## Results for crystals of space group P4/nmm that contain antimony: lattice parameter a and longitudinal speed of sound

Below are the lattice parameter a and longitudinal speed of sound of 7 crystals of space group P4/nmm that contain antimony. All values were calculated at the PBEsol level with GPAW.

| crystal | a (Å) | longitudinal speed of sound (km/s) |
|---|---|---|
| CsCdSb | 4.880 | 2.4 |
| CsMgSb | 4.894 | 2.9 |
| RbMgSb | 4.844 | 3.3 |
| KMgSb | 4.774 | 3.7 |
| LiBeSb | 4.025 | 4.1 |
| CaLiSb | 4.480 | 4.5 |
| Li6SbAs | 4.471 | 4.9 |

LiBeSb shows the smallest lattice parameter a (4.025 Å), and CsMgSb the largest (4.894 Å). As a rule, though not without exceptions, a larger lattice parameter a goes together with a lower longitudinal speed of sound in this table. Compare CsMgSb with CsCdSb. The lattice parameter a is 4.894 Å for CsMgSb and 4.880 Å for CsCdSb, so it is larger for CsMgSb, yet the longitudinal speed of sound of CsMgSb, 2.9 km/s, is higher than the 2.4 km/s of CsCdSb. The lattice parameter a rises at every step of the series KMgSb 4.774 Å, RbMgSb 4.844 Å, CsMgSb 4.894 Å, in which one element descends its group.